# Band gaps of crystals of space group I4/mmm that contain oxygen

r2SCAN+rVV10 calculations in the unnamed code supply the band gaps for the 7 crystals of space group I4/mmm that contain oxygen of this table. The mean atomic mass is not a calculated result but follows from the formula.

```
crystal        band gap (eV)  mean atomic mass (u)
Sr2CaFe2Sb2O8            0.0                  46.6
Sr3Fe2Br2O5              0.0                  51.2
NbSb5O6                  0.0                  66.5
Ba4TaNbAl2O12            0.9                  53.5
Sr4TaNbAl2O12            1.1                  43.5
Nb2O5                    1.4                  38.0
Ca4TaNbAl2O12            1.7                  34.0
```

Down one group of the periodic table, the band gap falls at every step: Ca4TaNbAl2O12 1.7 eV, Sr4TaNbAl2O12 1.1 eV, Ba4TaNbAl2O12 0.9 eV. Crystals with a larger band gap tend to have a lower mean atomic mass, though not in every case.

One exception is Ba4TaNbAl2O12. It has a larger band gap than Sr2CaFe2Sb2O8, 0.9 eV against 0.0 eV, but a higher mean atomic mass, 53.5 u against 46.6 u. Crystals that contain tantalum, 3 in number, average 1.2 eV in band gap. The remaining ones average 0.3 eV.